## On the work function and density of states near the Fermi level of films with (10-10) faces

For 16 films with (10-10) faces we list here the work function and density of states near the Fermi level, which were obtained from calculations with PBEsol, carried out in GPAW.

```
crystal,crystal structure,film,work function (eV),DOS within 0.2 eV of the Fermi level (states/eV per atom)
Pd(10-10),–,"9 Å, Pd at the surface",5.301,1.67
Pd3Te4Se2(10-10),–,"10 Å, Se at the surface",5.295,0.44
Ta3Nb3P2C4(10-10),–,"8 Å, P at the surface",5.004,0.68
CoSe(10-10),NiAs type,6.2 Å,4.988,0.99
MnNiTe2(10-10),P-3m1,10.4 Å,4.637,0.57
Ta5NbN6(10-10),P-62m,4.5 Å,4.604,0.92
Al2InNiCu2(10-10),–,"7 Å, In at the surface",4.414,0.38
CuAuSn2(10-10),P-3m1,3.7 Å,4.402,0.53
GeSn(10-10),P-3m1,"7.4 Å, H-capped",4.246,0.06
TiSe(10-10),NiAs type,11.6 Å,3.946,0.90
In(10-10),hcp,11.6 Å,3.889,0.46
AlB3N4(10-10),–,"9 Å, Al at the surface",3.888,0.13
ScAgGe(10-10),–,"8 Å, Ag at the surface",3.850,0.53
YMg2(10-10),P6_3/mmc,5.2 Å,3.376,1.34
Nb2C(10-10),–,"8 Å, Nb at the surface",3.347,0.88
V2C(10-10),CdI2 type,9.9 Å,3.295,0.87
```

In this table the work function does not follow the density of states near the Fermi level in any evident manner. Among these crystals the work function is largest for Pd(10-10), at 5.301 eV, and smallest for V2C(10-10), at 3.295 eV.